## Bismuth-doped crystals that contain germanium: substitution energy, distance to the site's neighbours and change in volume per atom

The 9 bismuth-doped crystals that contain germanium in the following table were each treated with PET-OMat-S in UPET, and the table shows the calculated substitution energy, distance to the site's neighbours and change in volume per atom.

| crystal | crystal structure | defect | substitution energy (eV) | mean distance to neighbours (Å) | change in volume (%) |
|---|---|---|---|---|---|
| Si5GeN8 | Pm | Bi-doped, cell of 42 atoms | 7.79 | 2.13 | 3.9 |
| SiGeSnN4 | Pm | Bi-doped, cell of 28 atoms | 3.97 | 2.18 | 2.7 |
| Si3GeC2 | Cmc2_1 | Bi-doped, cell of 24 atoms | 2.52 | 2.67 | 2.6 |
| Si5Ge7 | P3m1 | Bi-doped, cell of 36 atoms | 1.16 | 2.73 | 2.6 |
| SiGe | P-3m1 | Bi-doped, cell of 32 atoms | 1.44 | 2.66 | 2.3 |
| Si4Ge | Imma | Bi-doped, cell of 30 atoms | 1.64 | 2.66 | 2.3 |
| Si2Ge2SnC | P3m1 | Bi-doped, cell of 24 atoms | 1.27 | 2.48 | 2.2 |
| CdGeAs2 | I-42d | Bi-doped, cell of 40 atoms | 0.96 | 2.79 | 2.2 |
| Si2GeSn | P3m1 | Bi-doped, cell of 36 atoms | 1.16 | 2.80 | 2.0 |

There is a general tendency for the distance to the site's neighbours to fall as the substitution energy rises: a higher substitution energy mostly goes with a smaller distance to the site's neighbours. Compare Bi-doped Si3GeC2 with Bi-doped Si2Ge2SnC: Bi-doped Si3GeC2 has the higher substitution energy (2.52 eV against 1.27 eV) but the larger distance to the site's neighbours (2.67 Å against 2.48 Å).

All defects are neutral, and their energies refer to atoms exchanged with the pure elements.